Distance to the site's neighbours, maximum atomic spin moment and density of states near the Fermi level for a set of point defects in crystals that contain copper

For 9 point defects in crystals that contain copper, the distance to the site's neighbours, maximum atomic spin moment and density of states near the Fermi level below were calculated with PBEsol in VASP 6.6.1.

```
crystal,crystal structure,defect,mean distance to neighbours (Å),max. spin moment of an atom (μB),DOS within 0.4 eV of the Fermi level (states/eV per atom)
Cu3Sn4O12,Im-3,25% Ge,1.93,0.175,0.32
CoCuO4,Cmmm,"Au-doped, cell of 24 atoms",1.99,0.955,0.68
Ni2CuO4,spinel,25% Pd,2.01,0.527,0.48
Fe2CuO4,spinel,"Au-doped, cell of 28 atoms",2.11,1.352,0.80
Cr2CuS4,spinel,"Li-doped, cell of 28 atoms",2.29,2.635,0.44
Co2Cu,P-3m1,12.5% Fe,2.51,2.242,0.89
CoCu,R-3m,6.25% Al,2.52,1.544,0.95
Al4CuRh,I422,"Mn-doped, cell of 24 atoms",2.52,1.747,0.44
Cu3Pt,Cu3Au type,"Mn-doped, cell of 32 atoms",2.61,3.630,0.38
```

- Crystals with a larger maximum atomic spin moment mostly have a larger distance to the site's neighbours.
- Li-doped Cr2CuS4 breaks this tendency: its maximum atomic spin moment is larger than that of CoCu with 6.25% Al (2.635 μB against 1.544 μB), yet its distance to the site's neighbours is smaller (2.29 Å against 2.52 Å).
- At 3.630 μB, the maximum atomic spin moment of Mn-doped Cu3Pt is the largest. At 0.175 μB, that of Cu3Sn4O12 with 25% Ge is the smallest.